# Work function and density of states near the Fermi level of films with (001) faces

Using VASP with LDA, we computed the work function and density of states near the Fermi level of 8 films with (001) faces. The table gives the values. We did not relax the structures again. They had been relaxed earlier with PBE.

| crystal | crystal structure | film | work function (eV) | DOS within 0.2 eV of the Fermi level (states/eV per atom) |
|---|---|---|---|---|
| HfTiSi4(001) | – | 9 Å, Hf at the surface | 3.87 | 0.57 |
| TiCoSi(001) | Pnma | 13.8 Å | 4.01 | 1.09 |
| W(001) | bcc | 9.5 Å | 4.45 | 1.00 |
| V2WGe6(001) | C222 | 19.9 Å | 4.64 | 0.73 |
| PtSb2(001) | Pa-3 | 9.8 Å | 4.90 | 0.38 |
| Cu5Au(001) | – | 13 Å, Cu at the surface | 5.10 | 0.30 |
| NbPS(001) | Immm | 18.0 Å | 5.40 | 0.43 |
| NiB(001) | Cmcm | 7.5 Å | 5.42 | 0.36 |

Of the crystals in the table, TiCoSi(001) had the highest density of states near the Fermi level (1.09 states/eV per atom) and Cu5Au(001) the lowest density of states near the Fermi level (0.30 states/eV per atom). As a tendency, a higher density of states near the Fermi level went with a smaller work function in this table. W(001) and HfTiSi4(001) went against the tendency. The density of states near the Fermi level was higher for W(001) (1.00 states/eV per atom) than for HfTiSi4(001) (0.57 states/eV per atom), while the work function of W(001) (4.45 eV) was larger than that of HfTiSi4(001) (3.87 eV).